**Maximum shift of a host atom and outward shift of the neighbours of iron vacancies**

The table below lists maximum shift of a host atom and outward shift of the neighbours for 13 iron vacancies, calculated with SevenNet-0 in SevenNet 0.13.0.

| crystal | crystal structure | defect | max. shift of a host atom (Å) | mean outward shift of neighbours (Å) |
|---|---|---|---|---|
| FeNi4 | I4/m | Fe vacancy, cell of 29 atoms | 0.0 | -0.020 |
| CaFe2AsP | I4mm | Fe vacancy, cell of 24 atoms | 0.1 | 0.023 |
| Zr2Fe | I4/mcm | Fe vacancy, cell of 23 atoms | 0.0 | 0.007 |
| MnFe3F8 | Cmmm | Fe vacancy (site 1 of 2), cell of 23 atoms | 0.3 | 0.216 |
| FeNiB2 | P2_1/m | Fe vacancy, cell of 31 atoms | 0.1 | 0.026 |
| FeCo6Pt | P4/mmm | Fe vacancy, cell of 31 atoms | 0.1 | -0.053 |
| FeTe2 | Pnnm | Fe vacancy, cell of 23 atoms | 0.1 | 0.038 |
| Fe2NiPdSb12 | P-1 | Fe vacancy (site 2 of 2), cell of 31 atoms | 0.1 | 0.027 |
| FeH4Cl2O2 | C2/m | Fe vacancy, cell of 35 atoms | 0.6 | 0.162 |
| FeNi6Pt | P4/mmm | Fe vacancy, cell of 31 atoms | 0.0 | -0.020 |
| Fe2Ni3Pt3 | Pmm2 | Fe vacancy (site 2 of 2), cell of 31 atoms | 0.2 | 0.011 |
| FeNi | WC type | Fe vacancy, cell of 35 atoms | 0.0 | -0.023 |
| ScFeO3 | R3c | Fe vacancy, cell of 39 atoms | 0.3 | 0.210 |

The largest outward shift of the neighbours in the table belongs to the Fe vacancy in MnFe3F8 (0.216 Å), the smallest to the Fe vacancy in FeCo6Pt (-0.053 Å). In most pairs of crystals, the one with the larger outward shift of the neighbours also has the larger maximum shift of a host atom.

Compare the Fe vacancy in Zr2Fe and the Fe vacancy in FeCo6Pt: outward shift of the neighbours 0.007 Å and -0.053 Å, maximum shift of a host atom 0.0 Å and 0.1 Å. Here the crystal with the larger outward shift of the neighbours has the smaller maximum shift of a host atom, against the trend. Averaged over the 3 crystals that contain platinum, the outward shift of the neighbours is -0.021 Å. For the rest it is 0.067 Å.